# Crystals of space group Pmmn: formation energy and net spin moment per atom

For 14 crystals of space group Pmmn, I calculated formation energy and net spin moment per atom with PBE in VASP, and the table collects them. Keep in mind that the mean atomic mass is simply worked out from the formula. These results say nothing about whether all the crystals can be made, and some of them exist only on paper.

<table>
<tr><th>crystal</th><th>formation energy (eV/atom)</th><th>mean atomic mass (u)</th><th>net moment per atom (μB)</th></tr>
<tr><td>LaIn6Fe2Ni</td><td>-0.16</td><td>99.8</td><td>0.4</td></tr>
<tr><td>Cr2Fe6P3</td><td>-0.36</td><td>48.4</td><td>0.4</td></tr>
<tr><td>Ba6MnBi5</td><td>-0.71</td><td>160.3</td><td>0.4</td></tr>
<tr><td>Zr3Mn2Ge6</td><td>-0.45</td><td>74.5</td><td>0.4</td></tr>
<tr><td>YGa6Fe2Ni</td><td>-0.36</td><td>67.8</td><td>0.3</td></tr>
<tr><td>HfNb2Al6Fe2</td><td>-0.33</td><td>58.0</td><td>0.3</td></tr>
<tr><td>Rb2KCoPb4</td><td>0.02</td><td>137.2</td><td>0.2</td></tr>
<tr><td>Nb3Ga6Fe2</td><td>-0.25</td><td>73.5</td><td>0.0</td></tr>
<tr><td>TaCoB</td><td>-0.62</td><td>83.6</td><td>0.0</td></tr>
<tr><td>Hf3V2Ga6</td><td>-0.41</td><td>96.0</td><td>0.0</td></tr>
<tr><td>SrCo8P5</td><td>-0.67</td><td>51.0</td><td>0.0</td></tr>
<tr><td>Rb6NiHgBi4</td><td>-0.23</td><td>134.0</td><td>0.0</td></tr>
<tr><td>Ni6Mo2Ge3</td><td>-0.15</td><td>69.3</td><td>0.0</td></tr>
<tr><td>SrTl3Ni3</td><td>0.04</td><td>125.3</td><td>0.0</td></tr>
</table>

Of all entries, SrTl3Ni3 shows the highest formation energy, 0.04 eV/atom, and Ba6MnBi5 the lowest, -0.71 eV/atom. No clear trend links mean atomic mass to formation energy in this set.